**Calculated maximum atomic spin moment and gap between filled and empty levels of point defects in crystals that contain yttrium**

Calculations with r2SCAN+rVV10 in the unnamed code gave the maximum atomic spin moment and gap between filled and empty levels listed here for 8 point defects in crystals that contain yttrium. Before these calculations, the crystal structures were relaxed with r2SCAN.

| crystal | crystal structure | defect | max. spin moment of an atom (μB) | gap between filled and empty levels (eV) |
|---|---|---|---|---|
| Y2TaNbO8 | C2 | Br-doped, cell of 24 atoms | 0.36 | 0.9 |
| YAlGa4N6 | Cm | Ga vacancy (site 2 of 2), cell of 35 atoms | 0.57 | 0.8 |
| YN | P6_3/mmc | C-doped, cell of 48 atoms | 0.54 | 0.5 |
| YScSiO5 | C2 | Y interstitial, cell of 33 atoms | 0.38 | 0.3 |
| YSc3AlN5 | Cm | N interstitial, cell of 51 atoms | 0.14 | 0.2 |
| LaYNb2O8 | C2 | 25% Zr | 0.24 | 0.0 |
| Y2Si2O7 | P2_1/m | Ga-doped, cell of 44 atoms | 0.14 | 0.0 |
| YScTa2O8 | P2 | Hf-doped, cell of 48 atoms | 0.08 | 0.0 |

Crystals with a larger gap between filled and empty levels mostly had a larger maximum atomic spin moment as well. One exception was Br-doped Y2TaNbO8: its gap between filled and empty levels was larger than that of C-doped YN (0.9 eV against 0.5 eV), yet its maximum atomic spin moment was smaller (0.36 μB against 0.54 μB).